## Computed mean nearest-neighbour distance, density and formation energy for a set of crystals of space group R-3m

In this example, 6 crystals of space group R-3m are compared. Their mean nearest-neighbour distance, density and formation energy were calculated with PBE, using VASP 6.6.1. The column of mean atomic mass was not produced by the calculations. It is simply worked out from the formula.

| crystal | mean nearest-neighbour distance (Å) | mean atomic mass (u) | density (g/cm³) | formation energy (eV/atom) |
|---|---|---|---|---|
| BaMgF4 | 2.244 | 39.60 | 4.26 | −3.474 |
| Ni3IrSi8 | 2.364 | 49.41 | 5.86 | −0.386 |
| CaTi4S8 | 2.462 | 37.54 | 2.93 | −1.495 |
| Ge7Se5S2 | 2.788 | 69.10 | 5.23 | −0.206 |
| Sn7Se5S2 | 2.988 | 92.14 | 5.67 | −0.423 |
| Pb7Se5S2 | 3.066 | 136.38 | 7.77 | −0.561 |

In general, the mean atomic mass tends to be higher where the mean nearest-neighbour distance is larger. This is a tendency, not a strict rule. Not all crystals follow the trend, as CaTi4S8 and BaMgF4 show. The mean nearest-neighbour distance is larger for CaTi4S8 (2.462 Å versus 2.244 Å), but the mean atomic mass of CaTi4S8, 37.54 u, is lower than that of BaMgF4, 39.60 u.